Sheets that contain silicon: band gap and mean nearest-neighbour distance

We use VASP with r2SCAN to calculate the band gap and mean nearest-neighbour distance of 10 sheets that contain silicon. The table shows the results.

| crystal | band gap (eV) | mean nearest-neighbour distance (Å) |
|---|---|---|
| ZrSiTe | 0.000 | 2.789 |
| TiSiTe | 0.000 | 2.669 |
| SiSn2Te4Se2 | 0.000 | 2.700 |
| HfSiTe | 0.000 | 2.763 |
| In2Si2Te5S | 1.099 | 2.470 |
| Hg3SiPb2Cl18 | 1.652 | 2.475 |
| Zn3Si2PbCl18 | 1.780 | 2.324 |
| InSiTeS2 | 1.822 | 2.320 |
| In2Si2TeS5 | 1.983 | 2.278 |
| Si5GeP6 | 2.102 | 2.269 |

Crystals with a larger mean nearest-neighbour distance tend to have a smaller band gap. Hg3SiPb2Cl18 does not follow this trend. Its mean nearest-neighbour distance is larger than that of In2Si2Te5S (2.475 Å against 2.470 Å), but its band gap is larger (1.652 eV against 1.099 eV). For the band gap, we find a mean of 0.701 eV among the 7 crystals that contain tellurium and a mean of 1.845 eV among the others.